This table covers 7 crystals that contain sulfur. The columns give mean nearest-neighbour distance, density and formation energy, calculated with PET-OMat-S+D3(BJ) using UPET. Unlike the other columns, the mean atomic mass follows from the formula and was not calculated.

| crystal | structure | mean nearest-neighbour distance (Å) | density (g/cm³) | formation energy (eV/atom) | mean atomic mass (u) |
|---|---|---|---|---|---|
| BiSbTe2S | Cm | 2.9036 | 6.894 | -0.2211 | 123.60 |
| MnHg2S3 | I-4m2 | 2.4750 | 6.324 | -0.3497 | 92.05 |
| Cd2HgS3 | Cmc2_1 | 2.5427 | 5.668 | -0.5190 | 86.93 |
| Co4SbAs3S4 | R3 | 2.2876 | 6.777 | -0.5454 | 59.21 |
| Ga4Se3S | Cm | 2.4263 | 4.788 | -0.5932 | 68.48 |
| ZnCd3SeS3 | R3m | 2.4363 | 4.903 | -0.6791 | 72.22 |
| GaInS3 | Cc | 2.2990 | 3.944 | -0.6944 | 56.14 |

The density ranges from 3.944 g/cm³ for GaInS3 to 6.894 g/cm³ for BiSbTe2S. Sorting by the formation energy roughly sorts the crystals by the density as well, in the same direction. MnHg2S3 and Co4SbAs3S4 go against the tendency. The formation energy is higher for MnHg2S3, at -0.3497 eV/atom against -0.5454 eV/atom. Its density is still lower, at 6.324 g/cm³ against 6.777 g/cm³.